The table lists the elastic constant C44, shear modulus and Fermi velocity of 13 crystals that contain cobalt. All values were calculated with PBEsol in VASP.

| crystal | structure | C44 (GPa) | shear modulus (GPa) | mean Fermi velocity (×10⁵ m/s) |
|---|---|---|---|---|
| MnFe2Co | P3m1 | 165.34 | 178 | 2.78 |
| Co3Ni | Cu3Au type | 168.12 | 120 | 2.90 |
| Co3Ni | P4/mmm | 165.89 | 112 | 3.06 |
| NbAlCoCu | P4mm | 128.81 | 85 | 3.62 |
| CoSb | NiAs type | 106.24 | 76 | 5.05 |
| HfCoBi | half-Heusler | 59.60 | 72 | 1.44 |
| Al2Co | I4/mmm | 148.13 | 72 | 3.34 |
| AlFe2Co | P4/mmm | 137.25 | 62 | 2.42 |
| Co2AgW | P4/mmm | 105.64 | 57 | 2.04 |
| AlGaCo | half-Heusler | 48.80 | 48 | 5.69 |
| CoSe | rock salt | 16.89 | 36 | 4.02 |
| MnCoS | half-Heusler | 16.93 | 19 | 2.46 |
| Co2IN | P-4m2 | 4.87 | 12 | 1.95 |

Co3Ni (Cu3Au type) has the highest elastic constant C44 here, 168.12 GPa. Co2IN has the lowest, 4.87 GPa. The elastic constant C44 and the shear modulus tend to go together. A higher elastic constant C44 mostly comes with a higher shear modulus. An exception appears with Al2Co and NbAlCoCu. Of the two, Al2Co has the higher elastic constant C44: 148.13 GPa versus 128.81 GPa. Its shear modulus, however, is lower: 72 GPa versus 85 GPa.